Density, formation energy and mean nearest-neighbour distance for crystals of space group R32 that contain zinc

Below you will find 9 crystals of space group R32 that contain zinc. Their density, formation energy and mean nearest-neighbour distance were computed with MACE-MPA-0 in MACE. We list the mean atomic mass for reference. It is obtained from the formula alone.

| crystal | density (g/cm³) | formation energy (eV/atom) | mean atomic mass (u) | mean nearest-neighbour distance (Å) |
|---|---|---|---|---|
| Mg2Zn | 3.2 | 0.00 | 38.00 | 2.990 |
| ZnCdC2O6 | 4.5 | -1.55 | 29.78 | 1.485 |
| ZnSiO3 | 5.1 | -2.16 | 28.29 | 1.852 |
| ZnGeO3 | 6.0 | -1.65 | 37.20 | 1.952 |
| Zn6TeSe5 | 6.2 | -0.37 | 76.23 | 2.630 |
| ZnSnO3 | 6.5 | -1.66 | 46.42 | 2.054 |
| ZnIn5 | 6.9 | 0.06 | 106.58 | 3.263 |
| HfZnO3 | 8.1 | -2.76 | 58.37 | 2.039 |
| Hf2ZnHgO6 | 9.4 | -2.56 | 71.89 | 2.056 |

Among these crystals, ZnIn5 has the largest mean nearest-neighbour distance (3.263 Å) and ZnCdC2O6 the smallest (1.485 Å). On the whole, a larger mean nearest-neighbour distance goes with a higher mean atomic mass in this table. Expect some exceptions. Compare Mg2Zn with HfZnO3: Mg2Zn has a larger mean nearest-neighbour distance (2.990 Å versus 2.039 Å), and still its mean atomic mass of 38.00 u is lower than the 58.37 u of HfZnO3. Here is a clean group trend in mean nearest-neighbour distance, increasing at every step: ZnSiO3 1.852 Å, ZnGeO3 1.952 Å, ZnSnO3 2.054 Å.